### Computed density of states near the Fermi level, change in volume per atom and distance to the site's neighbours of point defects in crystals that contain carbon

Listed below are 14 point defects in crystals that contain carbon together with their density of states near the Fermi level, change in volume per atom and distance to the site's neighbours. The values come from PBE calculations performed in VASP.

```
crystal	crystal structure	defect	DOS within 0.4 eV of the Fermi level (states/eV per atom)	change in volume (%)	mean distance to neighbours (Å)
MoSiC2	P3m1	Fe-doped, cell of 32 atoms	0.39	-1.65	1.906
Hf3TiC4	Cmmm	8.33% Nb	0.17	-0.73	2.281
Nb4AlC3	P6_3/mmc	16.7% Si	0.33	-0.51	2.989
NbWCN	P3m1	11.1% Ti	0.44	-0.44	2.262
LuNi2B2C	I4/mmm	10% Fe	0.31	-0.20	2.016
Si4C	C2/m	4.17% P	0.32	0.10	1.827
NbC	rock salt	12.5% Sn	0.43	2.29	2.279
Hf4C3N	Pm-3m	P-doped, cell of 32 atoms	0.20	2.73	2.452
Ti2CN	I4_1/amd	P-doped, cell of 32 atoms	0.32	3.74	2.306
LaB5C	P4mm	P-doped, cell of 28 atoms	0.27	4.59	1.910
Hf3Al4C6	R-3m	25% Sn	0.08	4.73	2.207
Nb2C	CdI2 type	25% S	0.53	5.51	2.339
NbVCN	P3m1	25% Pb	0.51	5.56	2.368
Zr2Hf3C5	R-3m	20% P	0.18	7.83	2.645
```

The density of states near the Fermi level is highest for Nb2C with 25% S and lowest for Hf3Al4C6 with 25% Sn, with values of 0.53 states/eV per atom and 0.08 states/eV per atom respectively. Comparing the density of states near the Fermi level with the distance to the site's neighbours across the table reveals no consistent pattern. Splitting the table by whether the crystals contain hafnium gives mean densities of states near the Fermi level of 0.16 states/eV per atom for those 4 and 0.39 states/eV per atom for the rest.